Using ABINIT 10.8.3 with LDA, I obtained minimum direct gaps for 9 crystals that contain yttrium. These are listed in the table. Before these calculations, I had relaxed the crystal structures with PBEsol. I did not calculate the mean atomic mass. It is taken from the formula of each crystal.

```
crystal          minimum direct gap (eV)  mean atomic mass (u)
Y6ScGaN8 (C2/m)                     0.55                 47.51
YIn2N3 (Immm)                       0.64                 60.09
Y6ScInN8 (C2/m)                     0.66                 50.33
YIn3N4 (R-3m)                       0.85                 61.17
YAlS3 (R-3c)                        1.27                 42.41
YAl2N3 (Immm)                       1.99                 30.82
YAl7N8 (Cmmm)                       3.17                 24.36
Y3AlO6 (R3)                         4.63                 38.97
YAlO3 (R-3c)                        5.11                 32.78
```

I find the largest minimum direct gap for YAlO3 (5.11 eV) and the smallest for Y6ScGaN8 (0.55 eV). In most cases a larger minimum direct gap goes along with a lower mean atomic mass. An exception is YIn3N4: its minimum direct gap (0.85 eV) is larger than that of Y6ScGaN8 (0.55 eV), yet its mean atomic mass (61.17 u) is higher than that of Y6ScGaN8 (47.51 u).